### Exercise: maximum atomic spin moment and maximum gap near the Fermi level across point defects in crystals that contain magnesium

The table below lists the calculated maximum atomic spin moment and maximum gap near the Fermi level of 9 point defects in crystals that contain magnesium, obtained with PBE in GPAW.

```
crystal,crystal structure,defect,max. spin moment of an atom (μB),max. gap near the Fermi level (eV)
MgF2,P4_2/mnm,"F vacancy, +1.5% biaxial strain in the (001) plane, cell of 23 atoms",0.04,4.746
CaMgH4,P2_1/m,"H vacancy (site 3 of 4), cell of 23 atoms",0.06,0.745
MgSiN2,Pna2_1,"N vacancy (site 2 of 2), cell of 31 atoms",0.14,2.024
MgZnSe2,R3m,"Ga-doped, cell of 28 atoms",0.18,1.287
MgZnSeS,Pmm2,12.5% As,0.24,1.092
MgZn2CdO4,Pm,"Ag-doped, cell of 32 atoms",0.29,0.403
MgZnO2,P-4m2,12.5% Au,0.32,0.992
Mg2SiGeO6,Cm,"Mg vacancy (6-fold site), cell of 29 atoms",0.33,2.901
MgGeO3,R32,"Ge vacancy, cell of 39 atoms",0.34,2.718
```

Reading down the column, the Ge vacancy in MgGeO3 has the largest maximum atomic spin moment, 0.34 μB, and the F vacancy in MgF2 the smallest, 0.04 μB. No clear connection between maximum gap near the Fermi level and maximum atomic spin moment can be read from these values. Averaged over the 4 crystals that contain oxygen, the maximum atomic spin moment comes to 0.32 μB, compared with 0.13 μB for the rest.